**Table of band gap, ionisation energy and electron affinity for films with (11-20) faces**

Below are the band gap, ionisation energy and electron affinity of 9 films with (11-20) faces. All values come from PBE calculations run in VASP 6.6.1. The geometries come from an earlier relaxation with PBEsol.

| crystal | crystal structure | film | band gap (eV) | ionisation energy (eV) | electron affinity (eV) |
|---|---|---|---|---|---|
| WO3(11-20) | P6/mmm | 12.3 Å | 0.207 | 6.469 | 6.262 |
| GaInSb2(11-20) | P3m1 | 11.1 Å | 0.813 | 4.617 | 3.805 |
| Ge3Sn(11-20) | P3m1 | 6.2 Å, H-capped | 1.776 | 4.951 | 3.175 |
| LiScTe2(11-20) | R3m | 9.2 Å | 0.831 | 4.748 | 3.917 |
| Ga3AlAs4(11-20) | P3m1 | 10.0 Å | 1.264 | 5.163 | 3.899 |
| GaIn2As3(11-20) | P3m1 | 8.4 Å | 0.978 | 4.915 | 3.936 |
| LiCuBrCl(11-20) | P3m1 | 3.9 Å | 2.513 | 5.084 | 2.571 |
| AlInSbAs(11-20) | R3m | 6.5 Å | 0.228 | 4.906 | 4.678 |
| AlBP2(11-20) | P3m1 | 7.0 Å | 1.156 | 5.227 | 4.071 |

On the whole, the electron affinity goes down as the band gap goes up: where the band gap is larger, the electron affinity is mostly smaller. For AlBP2(11-20) against GaInSb2(11-20) it works the other way: the larger band gap belongs to AlBP2(11-20) (1.156 eV against 0.813 eV), but the electron affinity of AlBP2(11-20) is larger (4.071 eV against 3.805 eV). The band gap is largest for LiCuBrCl(11-20) (2.513 eV) and smallest for WO3(11-20) (0.207 eV).